**Table of films with (010) faces that contain nitrogen: ionisation energy and electron affinity**

Below, the ionisation energy and electron affinity of 13 films with (010) faces that contain nitrogen are shown. These values were obtained from HSE06 calculations in VASP 6.6.1. Before these calculations, the structures had been relaxed with PBE.

| crystal | crystal structure | film | ionisation energy (eV) | electron affinity (eV) |
|---|---|---|---|---|
| Ge2N2O(010) | Cmc2_1 | 11.7 Å | 7.5 | 4.4 |
| ZrSiN2O(010) | Cc | 11.5 Å | 6.9 | 3.1 |
| Si2GeN4(010) | P2_1/m | 7.5 Å | 6.6 | 4.6 |
| AlAuC2N4(010) | C2/m | 7.9 Å | 6.3 | 2.8 |
| GeSnN2(010) | Ima2 | 3.9 Å | 5.4 | 3.7 |
| YSc3Al2In3N9(010) | – | 7 Å, Al at the surface | 5.3 | 3.5 |
| YSc3Ga2In3N9(010) | – | 7 Å, Ga at the surface | 5.2 | 3.9 |
| ScAlGaN3(010) | Imm2 | 8.8 Å | 5.1 | 1.9 |
| ScGaN2(010) | Pmmn | 9.0 Å | 4.8 | 1.9 |
| Lu2YSc3In3N9(010) | – | 7 Å, Lu at the surface | 4.6 | 2.4 |
| YScInN3(010) | – | 7 Å, Y at the surface | 4.5 | 2.2 |
| Y3Sc2InN6(010) | – | 7 Å, Y at the surface | 3.9 | 2.1 |
| YSc2N3(010) | Immm | 4.7 Å | 3.7 | 2.1 |

When the crystals are compared, a higher ionisation energy is usually matched by a larger electron affinity. Against this tendency, the electron affinity of ZrSiN2O(010) (3.1 eV) is smaller than that of YSc3Ga2In3N9(010) (3.9 eV), although ZrSiN2O(010) has a higher ionisation energy (6.9 eV against 5.2 eV).

If only the 8 crystals that contain scandium are taken, the mean ionisation energy is 4.6 eV. For the others, the mean is 6.5 eV. For YSc3Ga2In3N9(010), the ionisation energy is 5.2 eV, and for ScAlGaN3(010), 5.1 eV. These are nearly the same. The electron affinity values, 3.9 eV and 1.9 eV, are not.